Using UPET 0.3.1 with PET-MAD-S 1.6, I obtained the maximum zone-centre phonon frequency without LO shift, formation energy, density and minimum optical phonon frequency of 7 crystals of two elements, listed in the table below.

\begin{tabular}{lrrrrr}
\hline
crystal & structure & max. phonon at Γ, no LO shift (cm⁻¹) & formation energy (eV/atom) & density (g/cm³) & min. optical phonon at Γ (cm⁻¹) \\
\hline
NbP & WC type & 353 & -1.1148 & 6.441 & 346 \\
NbMo2 & P-3m1 & 194 & -0.0454 & 9.576 & 166 \\
MgN2 & I4/mmm & 1635 & 0.0144 & 2.936 & 165 \\
RuGe & P2\_13 & 289 & -0.2650 & 9.986 & 102 \\
SiGe & P6\_3mc & 412 & 0.0226 & 3.906 & 65 \\
SiGe7 & P3m1 & 389 & 0.0124 & 4.936 & 50 \\
La5In3 & P6\_3/mcm & 117 & -0.4882 & 6.316 & -33 \\
\hline
\end{tabular}

In this set, the density is highest for RuGe and lowest for MgN2. The density and the maximum zone-centre phonon frequency without LO shift mostly move in opposite directions in this table: a higher density usually goes with a lower maximum zone-centre phonon frequency without LO shift. This does not hold for RuGe and La5In3. Although the density of RuGe is higher (9.986 g/cm³ compared with 6.316 g/cm³), its maximum zone-centre phonon frequency without LO shift of 289 cm⁻¹ is higher than the 117 cm⁻¹ of La5In3. A negative frequency in the table below marks an imaginary mode, which means the structure is unstable in the form considered here.